## The work function and maximum atomic spin moment of films with (111) faces

The table below holds the work function and maximum atomic spin moment of 10 films with (111) faces. All values were calculated with r2SCAN in the unnamed code. The geometries come from an earlier relaxation with PBEsol.

```
crystal         crystal structure                    film  work function (eV)  max. spin moment of an atom (μB)
MnPt3(111)             Cu3Au type                  11.2 Å                5.16                             4.197
Fe2Ni3Pd3(111)                  –  8 Å, Pd at the surface                5.08                             3.260
Fe2Ni3Pt3(111)                  –  8 Å, Pt at the surface                5.28                             3.201
FeNi3(111)             Cu3Au type                   8.1 Å                5.10                             3.188
Fe3Pt(111)                      –  8 Å, Pt at the surface                5.01                             3.152
Fe6PdPt(111)                    –  8 Å, Pd at the surface                4.89                             3.132
CoNi6Cu(111)                    –  8 Å, Co at the surface                4.98                             2.089
Rb2OsBr6(111)               Fm-3m                  17.9 Å                5.09                             1.244
Ni3Cu(111)             Cu3Au type                   6.0 Å                4.97                             0.792
Ni6CuAg(111)                    –  8 Å, Ag at the surface                4.95                             0.701
```

Where the work function is larger, the maximum atomic spin moment is mostly larger too. An exception is FeNi3(111): its work function is larger than that of Fe2Ni3Pd3(111) (5.10 eV against 5.08 eV), yet its maximum atomic spin moment is smaller (3.188 μB against 3.260 μB). Rb2OsBr6(111) and Fe3Pt(111) form another exception. Although the work function of Rb2OsBr6(111) is larger (5.09 eV against 5.01 eV), its maximum atomic spin moment is smaller (1.244 μB against 3.152 μB). Of the crystals listed, MnPt3(111) has the largest maximum atomic spin moment, at 4.197 μB, and Ni6CuAg(111) the smallest maximum atomic spin moment, at 0.701 μB.